The table that follows gathers 9 sheets that contain selenium together with their ionisation energy and electron affinity. The values are not measured but calculated, with HSE06 as implemented in VASP 6.6.1. The atomic positions and cell shapes are those obtained by an earlier relaxation with PBE+D3(BJ).

| crystal | form | ionisation energy (eV) | electron affinity (eV) |
|---|---|---|---|
| SnSe2 | 3 layers | 6.4 | 5.1 |
| GaInSeS | single layer | 6.4 | 4.1 |
| GeAsSe | single layer | 6.2 | 3.5 |
| ZrSeS | 2 layers | 6.2 | 5.0 |
| GaInSe2 | 2 layers | 5.9 | 4.0 |
| Ga2TeSe | 2 layers | 5.8 | 4.0 |
| Sb2TeSe2 | single layer | 5.7 | 4.5 |
| Sb4Se3S3 | 2 layers | 5.6 | 4.9 |
| PtSe2 | parallel, Se over a deeper Se | 5.2 | 4.6 |

For these crystals, ionisation energy and electron affinity seem to vary independently of one another.